The workflow computed density and volume per atom for 12 crystals that contain oxygen. It used MACE-MPA-0 as the method and MACE as the program. The results are collected in the following table. The chemical formula alone gives the mean atomic mass. It is listed for reference, not as a calculated result.

```
crystal,mean atomic mass (u),density (g/cm³),volume per atom (Å³)
CeHfO4 (P4/mmm),64,8.665,12.2
SnPbSeO2 (I4mm),87,8.052,18.0
Zr2HfTiO8 (P-42m),45,6.637,11.2
La2AlFeO6 (P4/mmm),46,6.499,11.7
La2ScTiO6 (Fm-3m),47,6.051,12.8
HfSi3O8 (Cmmm),33,5.953,9.1
ZrGeO4 (P-4m2),38,5.710,11.0
YTlSeO (Pmm2),97,5.373,30.0
Te3SeO12 (P4/m),41,5.267,12.9
MgGeO3 (R32),29,4.804,10.0
Ca4Se3O (Pm-3m),52,3.587,23.9
MgCrO4 (Cmcm),23,3.047,12.7
```

Of all crystals in the table, YTlSeO has the largest volume per atom, with 30.0 Å³. HfSi3O8 has the smallest, with 9.1 Å³. As a rule, the mean atomic mass is higher in crystals whose volume per atom is larger. The tendency does not hold for every pair. For Te3SeO12, the volume per atom is larger than for CeHfO4 (12.9 Å³ and 12.2 Å³), but the mean atomic mass is lower (41 u and 64 u). The 4 crystals that contain selenium have a mean volume per atom of 21.2 Å³. The other crystals have a mean volume per atom of 11.3 Å³.